## Single layers that contain bromine compared by band gap, mean nearest-neighbour distance and energy above the bulk

Using CP2K 2026.2 and the LDA method, we computed the band gap, mean nearest-neighbour distance and energy above the bulk for 9 single layers that contain bromine, and the table gathers them in one place.

| crystal | band gap (eV) | mean nearest-neighbour distance (Å) | energy above the bulk (J/m²) |
|---|---|---|---|
| MoAsBr | 0.67 | 2.5567 | 0.54 |
| Hg2PBr | 0.00 | 2.5342 | 0.23 |
| TiBrO | 0.00 | 2.1776 | 0.17 |
| CrBrO | 0.36 | 2.1042 | 0.16 |
| CrSBr | 0.36 | 2.3806 | 0.16 |
| CrGaS2Br2 | 0.27 | 2.4123 | 0.16 |
| LaBr2 | 0.00 | 2.9983 | 0.15 |
| CdBr2 | 3.31 | 2.7571 | 0.13 |
| ZnCdBr2Cl2 | 3.50 | 2.5196 | 0.13 |

The largest mean nearest-neighbour distance belongs to LaBr2 (2.9983 Å), while CrBrO has the smallest (2.1042 Å). In this table, the energy above the bulk and the mean nearest-neighbour distance show no clear relation to each other.